### Worked example: band gap and effective hole mass of crystals of space group Pmmm that contain bromine

Let us work through a set of 8 crystals of space group Pmmm that contain bromine. Their band gap and effective hole mass were calculated with GPAW 26.7.0 at the PBEsol level and are listed below.

| crystal | band gap (eV) | hole mass (mₑ) |
|---|---|---|
| Cs2IBr | 3.7 | 1.0 |
| CsSnBr2Cl | 1.6 | 0.4 |
| NaZnHBr2 | 1.5 | 0.8 |
| NaCdHBr2 | 1.4 | 0.8 |
| Rb2SrSnIBr5 | 1.1 | 0.2 |
| Cs2SnPbI5Br | 0.6 | 0.1 |
| K2SnPbIBr5 | 0.5 | 0.1 |
| Tl2SnPbIBr5 | 0.4 | 0.1 |

In most rows, the effective hole mass is larger when the band gap is larger. This is a tendency rather than a strict rule. Compare CsSnBr2Cl and NaCdHBr2. CsSnBr2Cl has the larger band gap, 1.6 eV against 1.4 eV. But its effective hole mass, 0.4 mₑ, is smaller than the 0.8 mₑ of NaCdHBr2.